In the table, 11 crystals that contain magnesium are listed together with their minimum direct gaps, obtained from HSE06 calculations performed in VASP. Prior to these calculations, the structures had been relaxed using PBEsol. The mean atomic mass in the table is not a calculated result but follows from the chemical formula.

| crystal | structure | minimum direct gap (eV) | mean atomic mass (u) |
|---|---|---|---|
| MgCdTeSe | P3m1 | 1.79 | 85.82 |
| MgCd2Se3 | I-4m2 | 2.19 | 81.01 |
| Mg4Se3S | P-43m | 3.74 | 45.77 |
| Mg5Se2S3 | Cm | 3.91 | 37.56 |
| MgZn5O6 | R3 | 2.91 | 37.27 |
| MgNb2O6 | P4_2/mnm | 3.56 | 34.01 |
| KMgP | P4/nmm | 2.69 | 31.46 |
| Rb2MgC2O6 | R-3m | 6.23 | 28.66 |
| MgAlGaO4 | R3m | 4.71 | 26.43 |
| Mg3Ti2O7 | Cmc2_1 | 4.46 | 23.39 |
| KMgH3 | cubic perovskite | 5.95 | 13.29 |

- The minimum direct gaps roughly run against the mean atomic masses, with the smaller minimum direct gaps found mostly among the crystals of higher mean atomic mass.
- Compare Mg4Se3S and KMgP: the mean atomic mass is higher for Mg4Se3S (45.77 u against 31.46 u), whereas the minimum direct gap of Mg4Se3S is larger (3.74 eV against 2.69 eV). This does not follow the tendency.
- Similarly, the results for Mg5Se2S3 and MgNb2O6 do not fit the tendency. With 37.56 u and 34.01 u, respectively, the mean atomic mass is higher for Mg5Se2S3, but the minimum direct gap of Mg5Se2S3, 3.91 eV, is larger than that of MgNb2O6, 3.56 eV.